The table below lists the maximum zone-centre phonon frequency without LO shift, isotopically pure lattice thermal conductivity at 300 K, Debye temperature and Poisson's ratio of 7 crystals that contain magnesium, all calculated with PBEsol in Quantum ESPRESSO.

```
crystal   structure  max. phonon at Γ, no LO shift (cm⁻¹)  lattice thermal conductivity at 300 K, single isotopes (W/(m K))  elastic Debye temperature (K)  Poisson's ratio
MgZn2O3       I-4m2                                 578.4                                                                33                         432.64             0.36
Mg3ZnSe4      P-43m                                 304.9                                                                13                         244.22             0.35
MgCdS2         P3m1                                 327.2                                                                13                         256.67             0.37
MgCdO2         Pmmn                                 497.6                                                                 7                         499.30             0.30
Ba2MgWO6      Fm-3m                                 806.6                                                                 6                         466.47             0.25
K2MgF4       I4/mmm                                 485.0                                                                 3                         418.05             0.27
NaMgAs       P4/nmm                                 308.1                                                                 2                         310.05             0.25
```

At one end of the range stands Ba2MgWO6, with a maximum zone-centre phonon frequency without LO shift of 806.6 cm⁻¹, and at the other Mg3ZnSe4, with 304.9 cm⁻¹. On the whole, the maximum zone-centre phonon frequency without LO shift is higher where the Debye temperature is higher, although the trend is not strict. Not every pair follows this pattern. Although MgCdO2 has a higher Debye temperature than MgZn2O3, 499.30 K versus 432.64 K, its maximum zone-centre phonon frequency without LO shift of 497.6 cm⁻¹ is lower than that of MgZn2O3, which is 578.4 cm⁻¹. If we separate the 3 crystals that contain oxygen from the rest, their mean maximum zone-centre phonon frequency without LO shift is 627.5 cm⁻¹, against 356.3 cm⁻¹ for the others.